## Calculation results for crystals of two elements, density, mean nearest-neighbour distance and formation energy

Calculations with SevenNet-0 in SevenNet 0.13.0 gave the density, mean nearest-neighbour distance and formation energy of 14 crystals of two elements. These values are collected in the table. The mean atomic mass is not a calculated result. It follows from the formula.

```
crystal,structure,density (g/cm³),mean atomic mass (u),mean nearest-neighbour distance (Å),formation energy (eV/atom)
La3In,Cu3Au type,6.8,132.9,3.588,-0.314
LaBi,rock salt,7.9,173.9,3.324,-1.060
ZrHf,WC type,9.7,134.9,3.168,0.003
Ta3Nb,P4/mmm,14.4,158.9,2.876,-0.008
Nb2Mo3,I4/mmm,9.3,94.7,2.763,-0.182
CaSe3,Pmm2,4.4,69.2,2.713,-0.880
RhRu2,C2/m,12.0,101.7,2.651,0.011
NiW,P4/mmm,15.0,121.3,2.646,-0.026
NiPt,WC type,15.6,126.9,2.622,-0.027
Ni4Re,I4/m,12.0,84.2,2.519,-0.063
Co5Pd,R32,9.4,66.8,2.496,0.042
Pd2Si,antifluorite,8.4,80.3,2.487,-0.659
Zr3O,R-3c,6.6,72.4,2.278,-1.371
Al2O3,R-3,3.7,20.4,1.859,-2.985
```

In most pairs of crystals, the one with the higher mean atomic mass also has the larger mean nearest-neighbour distance. NiPt is an exception. Its mean atomic mass is higher than that of Nb2Mo3, 126.9 u against 94.7 u. Yet its mean nearest-neighbour distance is smaller, 2.622 Å against 2.763 Å. La3In has the largest mean nearest-neighbour distance in the table, at 3.588 Å. Al2O3 has the smallest, at 1.859 Å.